### Films that contain silicon: electron affinity, band gap and ionisation energy

Calculated values of electron affinity, band gap and ionisation energy are reported here for 10 films that contain silicon. All calculations used PBEsol as implemented in VASP.

<table>
<tr><th>crystal</th><th>crystal structure</th><th>film</th><th>electron affinity (eV)</th><th>band gap (eV)</th><th>ionisation energy (eV)</th></tr>
<tr><td>SrCaSi(001)</td><td>Pnma</td><td>13.5 Å</td><td>2.23</td><td>0.3</td><td>2.5</td></tr>
<tr><td>HfSiC2(11-20)</td><td>R3m</td><td>9.8 Å</td><td>3.00</td><td>0.8</td><td>3.8</td></tr>
<tr><td>TiSiC2(11-20)</td><td>R3m</td><td>9.5 Å</td><td>3.54</td><td>0.8</td><td>4.3</td></tr>
<tr><td>Si2Ge3Sn(100)</td><td>I-4m2</td><td>4.0 Å, H-capped</td><td>3.29</td><td>1.4</td><td>4.7</td></tr>
<tr><td>Si3GeC2(110)</td><td>C222_1</td><td>9.1 Å</td><td>4.29</td><td>0.4</td><td>4.7</td></tr>
<tr><td>Si3GeSn2(11-20)</td><td>P3m1</td><td>6.2 Å, H-capped</td><td>3.32</td><td>1.4</td><td>4.7</td></tr>
<tr><td>Si5Ge(100)</td><td>I-4m2</td><td>3.9 Å, H-capped</td><td>3.02</td><td>2.0</td><td>5.0</td></tr>
<tr><td>In2SiSnO7(010)</td><td>Cm</td><td>4.4 Å</td><td>4.55</td><td>1.7</td><td>6.3</td></tr>
<tr><td>Al2Ga2SiO8(001)</td><td>C2/m</td><td>22.3 Å</td><td>4.86</td><td>1.8</td><td>6.7</td></tr>
<tr><td>CaLi2SiO4(100)</td><td>I-42m</td><td>7.5 Å</td><td>3.22</td><td>3.7</td><td>7.0</td></tr>
</table>

Band gap and ionisation energy tend to move together here. Crystals with a larger band gap mostly show a higher ionisation energy. Compared with Si3GeC2(110), HfSiC2(11-20) has a larger band gap (0.8 eV against 0.4 eV) but a lower ionisation energy (3.8 eV against 4.7 eV), contrary to the tendency. The highest ionisation energy in the table belongs to CaLi2SiO4(100) (7.0 eV), the lowest to SrCaSi(001) (2.5 eV).